Table 1 gives calculated values of density and volume per atom for 10 crystals of two elements. The calculations used PBE and were run in VASP. The mean atomic mass requires no calculation beyond the formula of each crystal. A slight overestimate of volume is typical for PBE. The corresponding densities are slightly underestimated.

| crystal | density (g/cm³) | volume per atom (Å³) | mean atomic mass (u) |
|---|---|---|---|
| EuS (zinc blende) | 4.47 | 34.2 | 92.01 |
| NaH3 (C2/m) | 0.72 | 15.0 | 6.50 |
| MoF (rock salt) | 6.95 | 13.7 | 57.47 |
| NbP (I4_1/amd) | 6.42 | 16.0 | 61.94 |
| Sb8H (Pm-3m) | 6.73 | 26.7 | 108.34 |
| Nb2W (P4_2/mnm) | 9.31 | 22.0 | 123.22 |
| ZrTa (P4/mmm) | 11.06 | 20.4 | 136.09 |
| Nb2C3 (C2/m) | 7.11 | 10.4 | 44.37 |
| InP (CsCl type) | 5.90 | 20.5 | 72.90 |
| MoCl (R-3m) | 5.75 | 19.0 | 65.70 |

Crystals with a larger volume per atom tend to have a higher mean atomic mass. The trend does not hold for EuS relative to ZrTa. The volume per atom is larger for EuS (34.2 Å³) than for ZrTa (20.4 Å³). The mean atomic mass of EuS (92.01 u) is nonetheless lower than that of ZrTa (136.09 u).